# Effective electron masses for a set of crystals of space group Cc

Listed below are 6 crystals of space group Cc together with their effective electron masses, as calculated in GPAW at the LDA level. The mean atomic mass is simply read off from the formula of each crystal, not obtained from the calculations.

| crystal | mean atomic mass (u) | electron mass (mₑ) |
|---|---|---|
| ZnCdSb3I | 111.66 | 0.213 |
| HfSiN2O | 50.12 | 0.550 |
| Li2SeO3 | 23.47 | 1.267 |
| Ga3As2P | 65.00 | 0.052 |
| Li2TeO3 | 31.58 | 0.975 |
| ZrSiN2O | 32.66 | 2.272 |

The largest effective electron mass in the table belongs to ZrSiN2O, at 2.272 mₑ, and the smallest to Ga3As2P, at 0.052 mₑ. As a general trend, a crystal with a higher mean atomic mass tends to have a smaller effective electron mass. One case running against this is ZnCdSb3I, whose mean atomic mass (111.66 u) exceeds that of Ga3As2P (65.00 u) while its effective electron mass (0.213 mₑ) is larger than that of Ga3As2P (0.052 mₑ).